### Computed Poisson's ratio, Debye temperature and elastic constant C44 for crystals of three elements

This table gives calculated Poisson's ratio, Debye temperature and elastic constant C44 for 10 crystals of three elements. The calculations used Stillinger-Weber and were run in LAMMPS 22 Jul 2025. Unlike the other columns, the mean atomic mass needs no calculation. The formula gives it.

```
crystal   structure  Poisson's ratio  mean atomic mass (u)  elastic Debye temperature (K)  C44 (GPa)
Zn6TeS5        P31m            0.333                    57                         307.41      26.08
Cd2HgTe3       P3m1            0.315                   135                         169.91      16.25
ZnCdTe2       P-4m2            0.316                   108                         196.62      21.34
ZnHg4Se5        R3m            0.338                   126                         178.03      16.51
HgCdTe2         R3m            0.323                   142                         161.39      15.42
Hg2TeSe       P-4m2            0.345                   152                         149.63      19.79
Zn6Te5S        P31m            0.332                    89                         238.70      22.05
Cd5Te4Se        I-4            0.291                   115                         199.86      25.44
Zn4TeSe3       P3m1            0.316                    78                         281.01      24.74
ZnCd3Te4      P-43m            0.304                   114                         195.47      24.13
```

There is no obvious link between the elastic constant C44 and the Poisson's ratio here. The 5 crystals that contain cadmium have a mean Poisson's ratio of 0.310, the rest one of 0.333. Hg2TeSe has the highest Poisson's ratio in the table, at 0.345. Cd5Te4Se has the lowest Poisson's ratio, at 0.291.